Below are the distance to the site's neighbours and density of states near the Fermi level of 8 point defects in crystals that contain copper, all calculated with PBEsol using VASP 6.6.1.

| crystal | crystal structure | defect | mean distance to neighbours (Å) | DOS within 0.4 eV of the Fermi level (states/eV per atom) |
|---|---|---|---|---|
| Ni2CuAu3Sn2 | Amm2 | Ag-doped, cell of 32 atoms | 2.801 | 0.5 |
| Li6AlCu | P-6m2 | 8.33% Ag | 2.787 | 0.4 |
| La2Al7Cu | P4mm | 10% Ba | 3.446 | 0.3 |
| CuAgSn | I4/mmm | 25% Zn | 2.731 | 0.3 |
| Al5Cu3Ru2 | C2/m | 20% Ge | 2.745 | 0.3 |
| Ga2Cu | P4/mmm | 6.25% Al | 2.656 | 0.3 |
| Al3Cu3AgPt5 | P2/m | 10% Au | 2.733 | 0.3 |
| Ba2LaTaCu2O8 | P4/mmm | In-doped, cell of 28 atoms | 2.081 | 0.1 |

The density of states near the Fermi level and the distance to the site's neighbours tend to move together in this set: crystals with a higher density of states near the Fermi level usually have a larger distance to the site's neighbours. Against this trend, Li6AlCu with 8.33% Ag has a distance to the site's neighbours of 2.787 Å, which is smaller than the 3.446 Å of La2Al7Cu with 10% Ba, although its density of states near the Fermi level of 0.4 states/eV per atom is higher than the 0.3 states/eV per atom of La2Al7Cu with 10% Ba. The largest distance to the site's neighbours in the table belongs to La2Al7Cu with 10% Ba (3.446 Å), the smallest to In-doped Ba2LaTaCu2O8 (2.081 Å).